This page collects density of states near the Fermi level, density, volume per atom and Fermi velocity for 7 crystals that contain tellurium. All values come from PBEsol calculations in GPAW.

```
crystal  structure  DOS within 0.2 eV of the Fermi level (states/eV per atom)  density (g/cm³)  volume per atom (Å³)  mean Fermi velocity (×10⁵ m/s)
InPbTe2     P4/mmm                                                        0.4             7.64                 31.37                             5.7
YSbTeSe        R3m                                                        0.5             6.11                 28.35                             4.4
MgCdTe2     P4/mmm                                                        0.3             6.17                 26.37                             4.3
Hg2TeSe     P4/mmm                                                        0.5            10.05                 25.11                             6.9
PtTe     NiAs type                                                        0.6            12.57                 21.31                             6.5
TiTeO         P3m1                                                        0.7             5.73                 18.51                             2.0
Fe2SbTe      P-6m2                                                        0.8             8.91                 16.83                             3.4
```

- The table places InPbTe2 at one end of the volume per atom range, with 31.37 Å³, and Fe2SbTe at the other, with 16.83 Å³.
- Crystals with a higher density of states near the Fermi level mostly have a smaller volume per atom.
- The tendency does not hold for InPbTe2 and MgCdTe2. With 0.4 states/eV per atom against 0.3 states/eV per atom, InPbTe2 has the higher density of states near the Fermi level, yet its volume per atom (31.37 Å³) is larger than that of MgCdTe2 (26.37 Å³).